Calculated minimum direct gap and elastic constant C44 for crystals of space group R3m

The data cover 10 crystals of space group R3m. For each one the table gives the minimum direct gap and elastic constant C44. We calculated them with PBEsol, using VASP 6.6.1.

```
crystal      minimum direct gap (eV)  C44 (GPa)
AlCdAsSe                         1.0       22.6
AlInP2                           1.5       33.4
TiSiC2                           1.4       24.1
Al5Sb3P2                         0.3       28.9
MgPbTeSe                         0.9       33.4
ZrHfPb2O6                        3.0       51.2
ZrSiGe4N8                        1.8       98.7
Zn3CdSiSnO8                      1.0       31.6
CsNO3                            3.2        5.1
ZnSe                             1.3       23.9
```

Knowing the elastic constant C44 of a crystal here does not help predict its minimum direct gap. CsNO3 has the largest minimum direct gap in the table, 3.2 eV. Al5Sb3P2 has the smallest minimum direct gap, 0.3 eV. The 3 crystals that contain oxygen have a mean minimum direct gap of 2.4 eV. The others have a mean of 1.2 eV.